Below are 16 crystals that contain calcium. The effective hole mass and band gap shown for them are PBEsol results from VASP. The geometries were fixed in advance. They had been relaxed with PBE.

| crystal | structure | hole mass (mₑ) | band gap (eV) |
|---|---|---|---|
| Ca3Br4F2 | I4/mmm | 1.998 | 4.07 |
| SrCaWMoO8 | I-4 | 2.442 | 3.67 |
| Ca2TaBiO6 | I4/m | 0.478 | 2.46 |
| BaCaCl2F2 | R-3m | 4.275 | 3.16 |
| CaNiO2 | R-3m | 0.979 | 1.02 |
| SrCaMo2O8 | I-4 | 2.381 | 3.51 |
| Ba7CaSn8O24 | Pm-3m | 0.973 | 0.42 |
| CaZnPt3O8 | R3m | 3.556 | 1.35 |
| CaPt3PbO8 | R3m | 1.462 | 0.35 |
| BaCaZr2O6 | I-42m | 1.311 | 3.60 |
| Ca3Zr2O7 | I4/mmm | 1.367 | 3.01 |
| Ba2CaTi3O9 | Amm2 | 1.272 | 2.21 |
| SrCaPt3O8 | R3m | 2.719 | 0.70 |
| CaHfAl2O6 | R32 | 0.904 | 3.73 |
| SrCaW2O8 | I-4 | 2.381 | 4.20 |
| CaIn2Se4 | I-42m | 1.466 | 0.95 |

BaCaCl2F2 has the largest effective hole mass here, 4.275 mₑ. Ca2TaBiO6 has the smallest, 0.478 mₑ. Now compare the band gap with the effective hole mass. In this table there is no clear relation between them. SrCaWMoO8 and CaHfAl2O6 almost match in band gap: 3.67 eV against 3.73 eV. In effective hole mass they differ clearly: 2.442 mₑ against 0.904 mₑ.